The table below lists the maximum zone-centre phonon frequency without LO shift, mean nearest-neighbour distance and formation energy of 10 crystals that contain nitrogen. All values were calculated with PET-OMat-S in UPET.

```
crystal     structure  max. phonon at Γ, no LO shift (cm⁻¹)  mean nearest-neighbour distance (Å)  formation energy (eV/atom)
AlCuIN            R3m                                   779                                2.114                       0.210
Cu4BN2Cl       P4/mmm                                  1426                                1.884                       0.117
MoBiN3           P4mm                                   915                                1.976                       0.104
YInBN3           I4mm                                  1107                                1.691                       0.015
HfRuN2          P-3m1                                   427                                2.235                      -0.489
Ta4CN            P312                                   658                                2.174                      -0.801
Zr2TiNbN2        Amm2                                   543                                2.164                      -1.203
Zr2HfNb2N5       Immm                                   532                                2.240                      -1.471
Y2Sc2AlN5        I4mm                                   775                                2.161                      -1.590
YSc4AlN6         P4mm                                   753                                2.163                      -1.695
```

The mean nearest-neighbour distance and the maximum zone-centre phonon frequency without LO shift tend to move in opposite directions here: a larger mean nearest-neighbour distance usually comes with a lower maximum zone-centre phonon frequency without LO shift. The trend does not hold for Cu4BN2Cl and YInBN3. The mean nearest-neighbour distance is 1.884 Å for Cu4BN2Cl and 1.691 Å for YInBN3, while the maximum zone-centre phonon frequency without LO shift is 1426 cm⁻¹ and 1107 cm⁻¹ respectively, so the maximum zone-centre phonon frequency without LO shift of Cu4BN2Cl is higher. Cu4BN2Cl has the highest maximum zone-centre phonon frequency without LO shift in the table (1426 cm⁻¹), and HfRuN2 the lowest (427 cm⁻¹).